# Density of states near the Fermi level and degree of spin polarisation near the Fermi level of crystals that contain nickel

For 12 crystals that contain nickel, the table gives the density of states near the Fermi level and degree of spin polarisation near the Fermi level as calculated with RPBE in VASP 6.6.1. The structures come from a prior relaxation with PBE. The mean atomic mass is fixed by the formula and needs no calculation.

| crystal | DOS within 0.2 eV of the Fermi level (states/eV per atom) | degree of spin polarisation (%) | mean atomic mass (u) |
|---|---|---|---|
| LaNiO3 (R-3c) | 0.33 | 28 | 49.12 |
| HfCoNiSi2 (I-4m2) | 0.56 | 3 | 70.46 |
| MnFeNi4Pd2 (P-4m2) | 0.69 | 48 | 69.80 |
| MnFeNi4Pt2 (C2/m) | 0.71 | 44 | 91.96 |
| MnNi (CsCl type) | 0.74 | 61 | 56.82 |
| Fe7Ni (Im-3m) | 0.86 | 33 | 56.20 |
| MnFeCo2Ni4 (P-4m2) | 0.91 | 36 | 57.93 |
| Mn2Fe2Ni5Pt (P4mm) | 0.98 | 48 | 71.01 |
| FeNi4Pt2 (R-3m) | 1.35 | 72 | 97.25 |
| Ni3Pt (C2/c) | 1.57 | 74 | 92.79 |
| Ni4PdPt (R-3m) | 1.71 | 38 | 89.38 |
| NiPd (WC type) | 2.03 | 84 | 82.56 |

In most cases, the crystal with the higher density of states near the Fermi level also has the higher degree of spin polarisation near the Fermi level. The tendency does not hold for Ni4PdPt and MnNi. With a density of states near the Fermi level of 1.71 states/eV per atom, Ni4PdPt exceeds MnNi (0.74 states/eV per atom) in this respect, but its degree of spin polarisation near the Fermi level of 38 % is lower than that of MnNi, which is 61 %. MnFeCo2Ni4 and MnFeNi4Pd2 form a further counterexample. Although MnFeCo2Ni4 has the higher density of states near the Fermi level (0.91 states/eV per atom versus 0.69 states/eV per atom), it has a lower degree of spin polarisation near the Fermi level, with 36 % against 48 % for MnFeNi4Pd2. The degree of spin polarisation near the Fermi level ranges from 3 % for HfCoNiSi2 to 84 % for NiPd.

These calculations do not establish that every crystal listed can be synthesised. Some are known only as theoretical structures.